How crystals of space group P-4m2 that contain phosphorus compare in band gap, volume per atom and density

SIESTA 5.4.2 calculations at the vdW-DF-cx level supplied the band gap, volume per atom and density of the 7 crystals of space group P-4m2 that contain phosphorus collected here. The mean atomic mass is not a calculated result. It follows directly from the chemical formula.

| crystal | band gap (eV) | mean atomic mass (u) | volume per atom (Å³) | density (g/cm³) |
|---|---|---|---|---|
| In2AsP | 0.0 | 84 | 27.653 | 5.037 |
| In2SbP | 0.0 | 96 | 30.651 | 5.179 |
| ZrPCl | 0.5 | 53 | 21.206 | 4.115 |
| GaIn5P6 | 0.6 | 69 | 25.258 | 4.545 |
| Al3CuP2Te2 | 0.6 | 58 | 24.176 | 3.963 |
| Al3CuP2Se2 | 0.9 | 46 | 21.531 | 3.513 |
| Al2AsP | 1.2 | 40 | 22.148 | 2.996 |

A mean band gap of 0.9 eV for the 3 crystals that contain aluminium stands against 0.3 eV for all the others. As a rule, though not without exceptions, the density is lower where the band gap is larger. The rule does not hold for every pair. GaIn5P6 has a larger band gap than ZrPCl (0.6 eV against 0.5 eV), yet a higher density (4.545 g/cm³ against 4.115 g/cm³).